For 11 point defects in crystals that contain oxygen, the gap between filled and empty levels, change in volume per atom and distance to the site's neighbours were calculated with PBE+D3(BJ) using the unnamed code, and the table gives the results.

| crystal | crystal structure | defect | gap between filled and empty levels (eV) | change in volume (%) | mean distance to neighbours (Å) |
|---|---|---|---|---|---|
| NbI2O | C2 | 25% Ta | 0.72 | -0.2 | 1.94 |
| CrO3 | Ama2 | V-doped, cell of 32 atoms | 0.52 | -0.6 | 1.73 |
| Bi2SO5 | Aem2 | Sn-doped, cell of 32 atoms | 0.51 | 0.2 | 2.56 |
| V2O5 | Pmmn | 12.5% Sn | 0.41 | -0.6 | 2.05 |
| Bi2SeO5 | Aem2 | Sn-doped, cell of 32 atoms | 0.23 | -0.7 | 2.00 |
| Zn3Pb5O8 | P4mm | Sb-doped, cell of 32 atoms | 0.00 | 0.1 | 2.12 |
| SnO | Pmn2_1 | F-doped, cell of 32 atoms | 0.00 | -0.2 | 2.37 |
| MgSnO2 | Cm | N-doped, cell of 32 atoms | 0.00 | -1.0 | 2.18 |
| CdSn2O3 | C2/m | F-doped, cell of 36 atoms | 0.00 | 1.3 | 2.47 |
| ZnSn3O4 | I4mm | Al-doped, cell of 32 atoms | 0.00 | -1.9 | 1.82 |
| Te6Br2O11 | Cmcm | Bi-doped, cell of 38 atoms | 0.00 | 1.2 | 2.21 |

At 2.56 Å, the distance to the site's neighbours of Sn-doped Bi2SO5 is the largest in the set, and at 1.73 Å, that of V-doped CrO3 is the smallest. Crystals with a larger change in volume per atom mostly have a larger distance to the site's neighbours as well. NbI2O with 25% Ta and N-doped MgSnO2 run against this tendency: NbI2O with 25% Ta has the larger change in volume per atom (-0.2 % against -1.0 %), yet its distance to the site's neighbours is smaller, 1.94 Å against 2.18 Å.